For 8 crystals of space group Pm that contain silicon we computed the band gaps at the r2SCAN level in VASP 6.6.1. The results are given in the following table. Before these calculations, all structures were relaxed with PBE. The mean atomic mass column is derived from the formula alone and is not part of the computed results.

| crystal | band gap (eV) | mean atomic mass (u) |
|---|---|---|
| SiGeSnN4 | 1.93 | 39.35 |
| TaSiC2 | 0.00 | 58.26 |
| PdPt5SiGe2 | 0.00 | 139.46 |
| Co2Ni2Si3Ge | 0.00 | 49.02 |
| TiSi2SnO8 | 1.97 | 29.23 |
| Co2PtIrSi4 | 0.00 | 77.19 |
| ZrSi4GeN8 | 2.92 | 27.73 |
| K4Si7Sn5P12 | 1.40 | 47.08 |

On average, the band gap is 1.77 eV for the 3 crystals that contain tin and 0.58 eV for all others. On the whole, the band gap goes down as the mean atomic mass goes up: where the mean atomic mass is higher, the band gap is mostly smaller.